Band gap, density and formation energy across crystals of space group Cm

I calculated the band gap, density and formation energy for 16 crystals of space group Cm with HSE06, using the unnamed plane-wave code, and put the results in the table below. The values for mean atomic mass follow from the formula alone and weren't calculated.

```
crystal        band gap (eV)  mean atomic mass (u)  density (g/cm³)  formation energy (eV/atom)
Ga3BSb3N                0.00                  74.9              5.7                       0.154
ZrHfV4                  0.00                  78.9              8.0                       0.064
TaAg2Pt2                0.00                 157.4             16.1                      -0.301
ZnAu2SnSe3S             0.50                 105.9              6.9                      -0.311
Cu2HgSiTeSeS2           1.18                  78.3              5.8                      -0.402
ZnAg2SnSe3S             0.81                  83.6              5.4                      -0.464
ZnCu2SnSe3S             0.80                  72.5              5.3                      -0.539
TaW2CN2                 0.00                  98.1             15.8                      -0.554
Zn3HgSe4                1.47                  89.1              6.0                      -0.714
Zn3Be3TeSe5             2.89                  62.1              4.9                      -0.767
ZnCdSe2                 1.82                  83.9              5.4                      -0.803
MgCdTeS                 2.07                  74.1              4.3                      -0.985
CaInAgSe3               1.29                  83.3              4.5                      -0.986
Sc2GeSnO7               5.42                  35.7              4.4                      -2.581
Ba2Sr2CaO5              3.88                  57.0              5.2                      -2.668
Mg2ZrTi3O10             4.73                  27.7              3.9                      -3.193
```

Broadly, the crystals with a larger band gap are the ones with a lower formation energy, though there are exceptions. Cu2HgSiTeSeS2 doesn't fit that tendency. Its band gap is larger than that of TaW2CN2 (1.18 eV against 0.00 eV), yet its formation energy is higher (-0.402 eV/atom against -0.554 eV/atom). Zn3Be3TeSe5 also goes against the trend when compared with CaInAgSe3. Its band gap is larger at 2.89 eV against 1.29 eV, while its formation energy is higher at -0.767 eV/atom against -0.986 eV/atom. Down one group of the periodic table, ZnCu2SnSe3S -0.539 eV/atom, ZnAg2SnSe3S -0.464 eV/atom, ZnAu2SnSe3S -0.311 eV/atom, the formation energy climbs at each step.